# Zinc-doped crystals: density of states near the Fermi level and substitution energy

In Quantum ESPRESSO 7.5, with PBEsol, the density of states near the Fermi level and substitution energy were calculated for 17 zinc-doped crystals, and the table reports the results.

<table>
<tr><th>crystal</th><th>crystal structure</th><th>defect</th><th>DOS within 0.4 eV of the Fermi level (states/eV per atom)</th><th>substitution energy (eV)</th></tr>
<tr><td>AuPt3</td><td>Cmmm</td><td>Zn-doped, cell of 32 atoms</td><td>1.065</td><td>-1.659</td></tr>
<tr><td>LaNiSi</td><td>I4_1md</td><td>Zn-doped, −1.5% biaxial strain in the (001) plane, cell of 30 atoms</td><td>0.791</td><td>0.340</td></tr>
<tr><td>CoCuO4</td><td>Cmmm</td><td>Zn-doped, cell of 24 atoms</td><td>0.708</td><td>-0.899</td></tr>
<tr><td>Ti3IrSi4</td><td>Pm</td><td>Zn-doped, cell of 32 atoms</td><td>0.543</td><td>0.771</td></tr>
<tr><td>Hf4Al3</td><td>P6/mmm</td><td>Zn-doped, cell of 28 atoms</td><td>0.500</td><td>0.300</td></tr>
<tr><td>TiTaAl4</td><td>Amm2</td><td>Zn-doped, cell of 36 atoms</td><td>0.427</td><td>0.080</td></tr>
<tr><td>HgPtSn</td><td>half-Heusler</td><td>Zn-doped, cell of 24 atoms</td><td>0.390</td><td>0.587</td></tr>
<tr><td>Al3Ru2</td><td>I4/mmm</td><td>Zn-doped, cell of 25 atoms</td><td>0.365</td><td>1.188</td></tr>
<tr><td>Al2NiCu</td><td>P2/m</td><td>Zn-doped, cell of 32 atoms</td><td>0.365</td><td>0.320</td></tr>
<tr><td>LaAl3Au</td><td>I4mm</td><td>Zn-doped, cell of 25 atoms</td><td>0.332</td><td>0.497</td></tr>
<tr><td>NiSi</td><td>Pmmn</td><td>Zn-doped, cell of 32 atoms</td><td>0.329</td><td>2.346</td></tr>
<tr><td>GaInTe2</td><td>R-3m</td><td>Zn-doped, cell of 28 atoms</td><td>0.322</td><td>0.195</td></tr>
<tr><td>Cu3PTe4</td><td>I-42m</td><td>Zn-doped, cell of 32 atoms</td><td>0.319</td><td>-0.282</td></tr>
<tr><td>AlCu</td><td>R-3m</td><td>Zn-doped, cell of 32 atoms</td><td>0.313</td><td>0.165</td></tr>
<tr><td>Ag3Sn</td><td>Pmmn</td><td>Zn-doped, cell of 32 atoms</td><td>0.275</td><td>0.246</td></tr>
<tr><td>LiGa2Pt</td><td>Heusler</td><td>Zn-doped, cell of 32 atoms</td><td>0.234</td><td>0.116</td></tr>
<tr><td>NaAlSi</td><td>P4/nmm</td><td>Zn-doped, +0.75% biaxial strain in the (001) plane, cell of 24 atoms</td><td>0.195</td><td>0.276</td></tr>
</table>

Among these crystals, Zn-doped NiSi has the highest substitution energy, at 2.346 eV, while Zn-doped AuPt3 has the lowest, at -1.659 eV. In this table, the substitution energy and the density of states near the Fermi level show no clear relation. Averaged over the 3 crystals that contain nickel, the substitution energy comes to 1.002 eV. For the others the mean is 0.113 eV. For the defects, which are neutral, the energies assume that atoms are exchanged with the pure elements.